### Values of mean nearest-neighbour distance and surface energy for films with (10-10) faces

The table below lists the mean nearest-neighbour distance and surface energy of 15 films with (10-10) faces, calculated with MACE-MPA-0+D3(BJ) in MACE 0.3.16.

| crystal | crystal structure | film | mean nearest-neighbour distance (Å) | surface energy (J/m²) |
|---|---|---|---|---|
| AlN(10-10) | wurtzite | 10.8 Å | 1.85 | 2.48 |
| GaN(10-10) | wurtzite | 8.3 Å | 1.88 | 1.89 |
| ScAl2Ga3N6(10-10) | P31m | 14.5 Å | 1.90 | 2.21 |
| Al3GaIn2N6(10-10) | P31m | 14.8 Å | 1.92 | 1.82 |
| MgZnO2(10-10) | R-3m | 4.3 Å | 1.92 | 2.30 |
| RhAgO2(10-10) | P6_3/mmc | 10.6 Å | 2.04 | 1.18 |
| AlIn5N6(10-10) | P31m | 15.6 Å | 2.04 | 1.67 |
| InN(10-10) | wurtzite | 15.3 Å | 2.14 | 1.57 |
| CdO(10-10) | wurtzite | 15.7 Å | 2.18 | 0.92 |
| Zn2CdSe3(10-10) | P6_3mc | 7.1 Å | 2.46 | 0.43 |
| Si3Ge6SnPb2(10-10) | P31m | 6.2 Å | 2.47 | 0.64 |
| InP(10-10) | wurtzite | 14.6 Å | 2.53 | 0.72 |
| CdTe(10-10) | wurtzite | 8.1 Å | 2.79 | 0.29 |
| CsICl2(10-10) | R-3m | 5.4 Å | 2.81 | 0.18 |
| BaNaP(10-10) | P-62m | 20.4 Å | 3.03 | 0.81 |

There is a general tendency for the surface energy to be lower when the mean nearest-neighbour distance is larger. The tendency does not hold for BaNaP(10-10) and Zn2CdSe3(10-10): BaNaP(10-10) has the larger mean nearest-neighbour distance of the two, 3.03 Å against 2.46 Å, but its surface energy, 0.81 J/m², is higher than that of Zn2CdSe3(10-10), 0.43 J/m². MgZnO2(10-10) likewise departs from the trend. Its mean nearest-neighbour distance (1.92 Å) is larger than that of GaN(10-10) (1.88 Å), while its surface energy, at 2.30 J/m², is higher than the 1.89 J/m² of GaN(10-10). Separating the 6 crystals that contain nitrogen from the rest gives mean surface energy values of 1.94 J/m² and 0.83 J/m² respectively.